**Substitution energy and distance to the site's neighbours across a set of point defects in crystals that contain germanium**

The table summarizes MACE-MPA-0 results from MACE for the substitution energy and distance to the site's neighbours of 16 point defects in crystals that contain germanium.

| crystal | crystal structure | defect | substitution energy (eV) | mean distance to neighbours (Å) |
|---|---|---|---|---|
| Nb3Ge | Pm-3n | As-doped, cell of 32 atoms | -0.251 | 2.887 |
| Sc2Au2GeSn | P-4m2 | Mg-doped, cell of 24 atoms | 1.176 | 2.740 |
| W4Si7Ge | Amm2 | In-doped, cell of 36 atoms | 2.869 | 2.710 |
| Pd2SiGe | Pmc2_1 | Al-doped, cell of 32 atoms | -0.633 | 2.663 |
| W3Si5Ge | Imm2 | Ga-doped, cell of 27 atoms | 0.855 | 2.658 |
| Si4Ge3Sn | Cm | Sb-doped, cell of 32 atoms | 0.140 | 2.626 |
| Ni4Pt4Si5Ge3 | Pm | Fe-doped, cell of 32 atoms | 0.088 | 2.571 |
| Si4Ge | Cm | In-doped, cell of 30 atoms | 1.040 | 2.553 |
| SiGe2Sn | Pm | Al-doped, cell of 24 atoms | -0.036 | 2.518 |
| Si5Ge7Sn2 | Imm2 | Al-doped, cell of 28 atoms | 0.086 | 2.513 |
| Ge7Sn | Amm2 | Al-doped, cell of 32 atoms | -0.047 | 2.473 |
| SiGe2 | Imma | Al-doped, cell of 30 atoms | 0.194 | 2.470 |
| Si3Ge | P3m1 | P-doped, cell of 36 atoms | -0.055 | 2.375 |
| CaHgGeSe3 | P-6 | Al-doped, cell of 36 atoms | -1.509 | 2.310 |
| SnGeSiC | R3m | As-doped, cell of 28 atoms | 0.957 | 2.179 |
| SiGeSn2O8 | C2/m | Sb-doped, cell of 36 atoms | 0.978 | 2.016 |

Among these crystals, In-doped W4Si7Ge has the highest substitution energy at 2.869 eV, while Al-doped CaHgGeSe3 has the lowest at -1.509 eV. No obvious connection between the distance to the site's neighbours and the substitution energy emerges from these values.